## Table of gap between filled and empty levels, outward shift of the neighbours and maximum shift of a host atom for point defects in crystals that contain oxygen

Calculations with PBE in VASP 6.6.1 gave gap between filled and empty levels, outward shift of the neighbours and maximum shift of a host atom for 10 point defects in crystals that contain oxygen, as tabulated below.

| crystal | crystal structure | defect | gap between filled and empty levels (eV) | mean outward shift of neighbours (Å) | max. shift of a host atom (Å) |
|---|---|---|---|---|---|
| LiTaO3 | R3c | Li vacancy, cell of 39 atoms | 0.000 | 0.1 | 0.148 |
| MgZn4O5 | Cm | Zn vacancy (site 4 of 4), cell of 29 atoms | 0.000 | 0.2 | 0.245 |
| Ba2ZnHgO4 | P4/mmm | O vacancy (6-fold site), +2% biaxial strain in the (001) plane, cell of 31 atoms | 0.000 | 0.1 | 0.260 |
| AlGaIn2O6 | P-6m2 | O vacancy (next to 1 Ga and 3 In), cell of 29 atoms | 0.323 | 0.0 | 0.193 |
| GaCuO2 | P6_3/mmc | Ga vacancy, −1% biaxial strain in the (0001) plane, cell of 31 atoms | 0.000 | 0.1 | 0.139 |
| ScFeO3 | R3c | Fe-on-Sc antisite, cell of 40 atoms | 0.819 | -0.1 | 0.113 |
| BaSrMgWO6 | F-43m | Sr vacancy, cell of 39 atoms | 0.000 | 0.1 | 0.096 |
| LaNbSi2O8 | I-4m2 | Si vacancy (site 2 of 2), cell of 35 atoms | 1.325 | -0.2 | 0.538 |
| ZrHf3O8 | Amm2 | Zr-on-Hf antisite (site 2 of 2), cell of 24 atoms | 4.332 | 0.0 | 0.017 |
| Mg4SnPbO8 | F-43m | O vacancy (next to 3 Mg and 1 Pb), cell of 27 atoms | 0.902 | 0.1 | 0.267 |

Gap between filled and empty levels and outward shift of the neighbours tend to move in opposite directions: where gap between filled and empty levels is larger, outward shift of the neighbours is usually smaller. The tendency does not hold for the O vacancy in Mg4SnPbO8 and the O vacancy in AlGaIn2O6. With gap between filled and empty levels values of 0.902 eV and 0.323 eV, the outward shift of the neighbours of the O vacancy in Mg4SnPbO8 is larger: 0.1 Å against 0.0 Å.